Calculated change in volume per atom and maximum gap near the Fermi level of point defects in crystals that contain oxygen

The following table contains calculated change in volume per atom and maximum gap near the Fermi level for 11 point defects in crystals that contain oxygen. The calculations used HSEsol as implemented in the unnamed plane-wave code.

| crystal | crystal structure | defect | change in volume (%) | max. gap near the Fermi level (eV) |
|---|---|---|---|---|
| Y2Si2O7 | C2/m | 10% Sc | -1.36 | 6.6 |
| Y2O3 | Ia-3 | Pb-doped, cell of 40 atoms | 0.66 | 2.8 |
| BiFeO3 | R3c | Cu-doped, cell of 40 atoms | -0.97 | 2.1 |
| Ta2O5 | Cmmm | 10% H | -0.27 | 3.4 |
| KZn2BBr2O3 | R32 | Cd-doped, cell of 63 atoms | 1.03 | 5.1 |
| Ca2Nb2O7 | Fd-3m | Na-doped, cell of 44 atoms | 0.09 | 2.3 |
| SiO2 | Ibam | H-doped, cell of 54 atoms | 3.78 | 3.9 |
| ZrO2 | P2_1/c | In-doped, cell of 48 atoms | 0.64 | 3.4 |
| WO3 | P4/nmm | V-doped, cell of 32 atoms | -0.80 | 2.1 |
| LiNbO3 | R3c | 25% Cu | 1.55 | 2.7 |
| YVO4 | I4_1/a | Se-doped, cell of 24 atoms | 6.36 | 2.4 |

The change in volume per atom ranges from -1.36 % for Y2Si2O7 with 10% Sc to 6.36 % for Se-doped YVO4. The values show no systematic dependence of the change in volume per atom on the maximum gap near the Fermi level.